# Computed lattice parameter a and isotopically pure lattice thermal conductivity at 300 K of crystals of space group P-43m that contain selenium

This table lists lattice parameter a and isotopically pure lattice thermal conductivity at 300 K for 7 crystals of space group P-43m that contain selenium. All values were calculated with r2SCAN in VASP.

\begin{tabular}{lrr}
\hline
crystal & a (Å) & lattice thermal conductivity at 300 K, single isotopes (W/(m K)) \\
\hline
Be3CdSe4 & 5.42 & 15 \\
Cd4TeSe3 & 6.24 & 5 \\
MgBe3Se4 & 5.37 & 34 \\
Zn4SeS3 & 5.46 & 21 \\
BeCd3Se4 & 5.89 & 6 \\
MgCd3Se4 & 6.09 & 6 \\
Mg3CdSe4 & 5.99 & 10 \\
\hline
\end{tabular}

Crystals with a higher isotopically pure lattice thermal conductivity at 300 K mostly have a smaller lattice parameter a. Zn4SeS3 and Be3CdSe4 run against this tendency. The isotopically pure lattice thermal conductivity at 300 K of Zn4SeS3 is higher, at 21 W/(m K) against 15 W/(m K). Yet its lattice parameter a is larger, at 5.46 Å against 5.42 Å.